I ran PET-MAD-S 1.6 calculations in UPET for 11 crystals of space group P4/mmm, and the table gives the resulting elastic constant C11, elastic constant C33 and volume per atom.

| crystal | C11 (GPa) | C33 (GPa) | volume per atom (Å³) |
|---|---|---|---|
| YAlN2 | 367.74 | 356.15 | 12.05 |
| TaNbP2 | 207.84 | 366.20 | 16.25 |
| TiAl2Cu | 196.42 | 162.55 | 14.38 |
| ZnHgS2 | 128.40 | 120.12 | 18.82 |
| LuGaIn2 | 110.63 | 94.92 | 21.73 |
| AlTlAs2 | 86.34 | 58.69 | 22.47 |
| K2PdF4 | 49.99 | 41.56 | 18.09 |
| Tl2BrCl | 41.33 | 41.18 | 30.23 |
| CsKF2 | 41.14 | 57.28 | 23.66 |
| Cs4WSnCl12 | 21.83 | 16.40 | 30.79 |
| RbBr2Cl | 17.90 | 52.13 | 43.21 |

YAlN2 shows the smallest volume per atom (12.05 Å³), and RbBr2Cl the largest (43.21 Å³). As a rule, though not without exceptions, a larger volume per atom goes together with a lower elastic constant C11 in this table. This does not hold for LuGaIn2 and K2PdF4. Although the volume per atom of LuGaIn2 is larger (21.73 Å³ compared with 18.09 Å³), its elastic constant C11 is higher (110.63 GPa compared with 49.99 GPa).